Table of Fermi velocity, density and mean nearest-neighbour distance for crystals of space group F-43m that contain tin

For each of 7 crystals of space group F-43m that contain tin, the table gives the Fermi velocity, density and mean nearest-neighbour distance as calculated with PBEsol in VASP.

```
crystal   mean Fermi velocity (×10⁵ m/s)  density (g/cm³)  mean nearest-neighbour distance (Å)
Mg2CdSn                            9.251              5.1                               3.0984
Na2AgSn                            7.074              5.2                               3.0439
MgAgHgSn                          10.286              8.9                               3.0155
CdAg2Sn                            9.748              9.3                               2.9554
NiAu2Sn                            6.532             14.4                               2.7780
NiAg2Sn                            7.978             10.1                               2.7570
NiCu2Sn                            8.621              9.5                               2.5848
```

In this set, NiAu2Sn has the highest density and Mg2CdSn the lowest density, with values of 14.4 g/cm³ and 5.1 g/cm³. The mean nearest-neighbour distance and the density tend to move in opposite directions in this set. An exception to this is NiAu2Sn. Its mean nearest-neighbour distance (2.7780 Å) is larger than that of NiCu2Sn (2.5848 Å), yet its density (14.4 g/cm³) is higher than the 9.5 g/cm³ of NiCu2Sn. Along NiCu2Sn 9.5 g/cm³, NiAg2Sn 10.1 g/cm³, NiAu2Sn 14.4 g/cm³, where one element moves down its group, the density rises step by step. For the crystals that contain nickel, 3 in all, the mean density comes to 11.3 g/cm³, against 7.1 g/cm³ for the remaining ones.